Listed here are 9 crystals of space group R-3 together with their minimum direct gap, formation energy and mean nearest-neighbour distance. The values come from LDA calculations run in CP2K 2026.2.

| crystal | minimum direct gap (eV) | formation energy (eV/atom) | mean nearest-neighbour distance (Å) |
|---|---|---|---|
| ZnCdC2O6 | 4.11 | -1.609 | 1.4642 |
| Al2O3 | 6.17 | -3.314 | 1.8343 |
| ScAl3O6 | 5.27 | -3.400 | 1.8670 |
| CdTiO3 | 3.12 | -2.549 | 1.9342 |
| CaGeO3 | 4.57 | -2.568 | 1.9434 |
| CaSnO3 | 3.47 | -2.500 | 2.0796 |
| NaBiO3 | 1.32 | -1.237 | 2.1406 |
| CaPbO3 | 2.11 | -2.078 | 2.1432 |
| MgGeS3 | 1.04 | -0.758 | 2.3874 |

On the whole, the minimum direct gap and the formation energy move in opposite directions: a larger minimum direct gap mostly goes with a lower formation energy. For ZnCdC2O6 and CdTiO3, the relation is reversed. The minimum direct gap of ZnCdC2O6 is larger (4.11 eV against 3.12 eV), but its formation energy is higher (-1.609 eV/atom against -2.549 eV/atom). The formation energy is highest for MgGeS3 and lowest for ScAl3O6, with values of -0.758 eV/atom and -3.400 eV/atom. The formation energy grows steadily as one element is replaced by the next heavier member of its group (CaGeO3 -2.568 eV/atom, CaSnO3 -2.500 eV/atom, CaPbO3 -2.078 eV/atom).